We ran PET-MAD-S 1.6 calculations in UPET for 7 films that contain fluorine, and the table gives their surface energy and mean nearest-neighbour distance.

```
crystal,crystal structure,film,surface energy (J/m²),mean nearest-neighbour distance (Å)
BaClF(100),P4/nmm,11.1 Å,0.519,2.771
LuYSe2F2(11-20),R-3m,4.0 Å,0.518,2.418
ZnCdPF(11-20),P-6m2,4.0 Å,0.359,2.270
SrCdF4(11-20),R-3m,4.0 Å,0.532,2.267
MgF2(101),rutile,5.2 Å,0.864,1.921
CuF2(010),P2_1/c,9.3 Å,0.819,1.867
Al4N3F3(100),C2,16.4 Å,1.939,1.840
```

Of all entries, Al4N3F3(100) has the highest surface energy (1.939 J/m²) and ZnCdPF(11-20) the lowest surface energy (0.359 J/m²). Crystals with a larger mean nearest-neighbour distance mostly have a lower surface energy. BaClF(100) and ZnCdPF(11-20) go against this. The mean nearest-neighbour distance is 2.771 Å for BaClF(100) and 2.270 Å for ZnCdPF(11-20), while the surface energy is 0.519 J/m² for BaClF(100) and 0.359 J/m² for ZnCdPF(11-20), so BaClF(100) has the higher surface energy despite its larger mean nearest-neighbour distance. Compare CuF2(010) and Al4N3F3(100). Their mean nearest-neighbour distances are nearly equal (1.867 Å against 1.840 Å), yet the surface energy of CuF2(010) is 0.819 J/m² and that of Al4N3F3(100) is 1.939 J/m².